Density of states near the Fermi level, work function, mean nearest-neighbour distance and surface energy for a set of films that contain lanthanum

Here are the density of states near the Fermi level, work function, mean nearest-neighbour distance and surface energy for 12 films that contain lanthanum. All values were calculated with PBEsol, using Quantum ESPRESSO.

| crystal | crystal structure | film | DOS within 0.2 eV of the Fermi level (states/eV per atom) | work function (eV) | mean nearest-neighbour distance (Å) | surface energy (J/m²) |
|---|---|---|---|---|---|---|
| LaY(11-20) | WC type | 5.4 Å | 2.022 | 2.902 | 3.41 | 0.99 |
| La2Sb(100) | I4/mmm | 9.1 Å | 1.323 | 2.872 | 3.22 | 0.91 |
| LaIn3(111) | Cu3Au type | 5.4 Å | 0.534 | 3.458 | 3.04 | 0.84 |
| LaInPt(10-10) | P-62m | 13.2 Å | 0.778 | 2.933 | 2.87 | 1.23 |
| La2AuPt(010) | Amm2 | 3.9 Å | 1.007 | 2.565 | 2.85 | 1.00 |
| LaAu2(10-11) | P6/mmm | 8.1 Å | 0.750 | 3.383 | 2.84 | 0.84 |
| LaPd3(111) | Cu3Au type | 4.8 Å | 0.346 | 3.382 | 2.80 | 1.26 |
| LaZnNi(10-10) | P-62m | 18.5 Å | 0.747 | 2.767 | 2.68 | 1.30 |
| LaMnSi2(001) | Cmcm | 4.0 Å | 0.689 | 3.572 | 2.54 | 1.59 |
| LaNiSi2(001) | Cmcm | 6.1 Å | 0.739 | 3.840 | 2.51 | 1.55 |
| LaO(110) | rock salt | 9.0 Å | 0.687 | 2.570 | 2.46 | 1.49 |
| LaNi2SiGe(110) | I4mm | 6.2 Å | 0.648 | 3.803 | 2.41 | 1.55 |

- On the whole, the surface energy tends to be lower where the mean nearest-neighbour distance is larger.
- LaY(11-20) and LaAu2(10-11) go against this. The mean nearest-neighbour distance of LaY(11-20) is larger (3.41 Å against 2.84 Å), but its surface energy is higher than that of LaAu2(10-11) (0.99 J/m² against 0.84 J/m²).
- The same happens with LaMnSi2(001) and LaO(110). Although LaMnSi2(001) has a larger mean nearest-neighbour distance than LaO(110) (2.54 Å versus 2.46 Å), it has a surface energy of 1.59 J/m², which is higher than the 1.49 J/m² found for LaO(110).
- LaInPt(10-10) and LaAu2(10-11) have nearly the same mean nearest-neighbour distance (2.87 Å and 2.84 Å), but clearly different surface energies: 1.23 J/m² against 0.84 J/m².
- The 3 crystals that contain silicon have a mean surface energy of 1.56 J/m², the others one of 1.10 J/m².